The table lists 11 point defects in crystals that contain silicon with their density of states near the Fermi level and change in volume per atom. I calculated all values with PBEsol in the unnamed code.

```
crystal      crystal structure                      defect  DOS within 0.4 eV of the Fermi level (states/eV per atom)  change in volume (%)
Mo5Si3                  I4/mcm                       10% V                                                       0.61                 -1.29
HfTiSi4                   F222  Zr-doped, cell of 36 atoms                                                       0.34                  0.30
Ti3TaSi8                    Cm  Zr-doped, cell of 24 atoms                                                       0.34                  1.98
NbSi2                   P6_422                    11.1% Cr                                                       0.35                 -1.93
MnFePdSi                 F-43m                    12.5% Pt                                                       0.48                  0.17
Si9GeSnC                    Cm                    11.1% Co                                                       0.33                -14.19
HfSi2                     Cmcm                       5% Ga                                                       0.23                  0.45
Co3Si                 P6_3/mmc  Ge-doped, cell of 24 atoms                                                       1.37                  0.92
Ti3NiSi4                    Pm                      25% Ge                                                       0.55                  1.76
NiSi2                 fluorite  Hf-doped, cell of 24 atoms                                                       0.38                  5.29
Ni7PdSi4Ge4                 Pm                      25% Pb                                                       0.33                  4.93
```

In this table, the change in volume per atom and the density of states near the Fermi level show no clear relation. Of all entries, Ge-doped Co3Si shows the highest density of states near the Fermi level, 1.37 states/eV per atom. At the other end is HfSi2 with 5% Ga, with 0.23 states/eV per atom.